Table of mean nearest-neighbour distance, layer spacing and interlayer binding energy: sheets that contain tellurium

Using the unnamed code and rVV10, the mean nearest-neighbour distance, layer spacing and interlayer binding energy were calculated for 8 sheets that contain tellurium. The results are tabulated below.

```
crystal                                 form  mean nearest-neighbour distance (Å)  layer spacing (Å)  binding energy of the two layers (J/m²)
SnSb2Te4             turned 180°, Te over Te                                3.113             15.142                                     0.24
SnBiSbTe4               parallel, Te over Bi                                3.134             14.449                                     0.37
GeBi2Te3Se  turned 180°, Se over a deeper Te                                3.018             14.239                                     0.39
GaGeSbTe4            turned 180°, Te over Ga                                2.910             14.156                                     0.44
BiSbTeSe2            turned 180°, Se over Se                                2.954             10.889                                     0.23
GePbTeSe2               parallel, Se over Pb                                2.831             10.211                                     0.56
As2Te2S               turned 180°, Te over S                                2.817              9.790                                     0.42
WTeSe          turned 180°, Se over a hollow                                2.646              6.963                                     0.40
```

The layer spacings and mean nearest-neighbour distances broadly follow each other: where the layer spacing is larger, the mean nearest-neighbour distance is mostly larger too. A case that does not fit is the comparison of SnSb2Te4 (layer spacing 15.142 Å, mean nearest-neighbour distance 3.113 Å) with SnBiSbTe4 (layer spacing 14.449 Å, mean nearest-neighbour distance 3.134 Å), where the larger layer spacing is accompanied by a smaller mean nearest-neighbour distance. A mean layer spacing of 13.659 Å is found for the 4 crystals that contain antimony, against 10.301 Å for all other entries. The largest layer spacing in the table belongs to SnSb2Te4 (15.142 Å), and the smallest to WTeSe (6.963 Å).